### Point defects in crystals that contain nitrogen: gap between filled and empty levels and maximum atomic spin moment

We calculated the gap between filled and empty levels and maximum atomic spin moment of 8 point defects in crystals that contain nitrogen. The method was LDA, and the program was CP2K. Structural relaxation was done separately, using HSE06.

```
crystal  crystal structure                                     defect  gap between filled and empty levels (eV)  max. spin moment of an atom (μB)
AlN               wurtzite                 Ni-doped, cell of 72 atoms                                      0.83                              1.65
CN                    Pnnm                 Se-doped, cell of 64 atoms                                      0.67                              0.61
ZnN6                    C2  N vacancy (site 6 of 8), cell of 41 atoms                                      0.66                              0.41
MgSiN2              Pna2_1                                   6.25% Sb                                      0.42                              0.72
GaN            zinc blende                 Se-doped, cell of 32 atoms                                      0.30                              0.44
ZnCN2                I-42d                 Ga-doped, cell of 48 atoms                                      0.30                              0.57
ZnAlNO              Pca2_1                  C-doped, cell of 32 atoms                                      0.21                              0.56
Mg2PN3              Cmc2_1                 Ag-doped, cell of 48 atoms                                      0.00                              0.24
```

Sorting by maximum atomic spin moment roughly sorts the crystals by gap between filled and empty levels as well. Where the maximum atomic spin moment is larger, the gap between filled and empty levels is usually larger. The trend does not hold for Ga-doped ZnCN2 and the N vacancy in ZnN6. Ga-doped ZnCN2 has a larger maximum atomic spin moment than the N vacancy in ZnN6 (0.57 μB and 0.41 μB). Its gap between filled and empty levels of 0.30 eV is still smaller than the 0.66 eV of the N vacancy in ZnN6.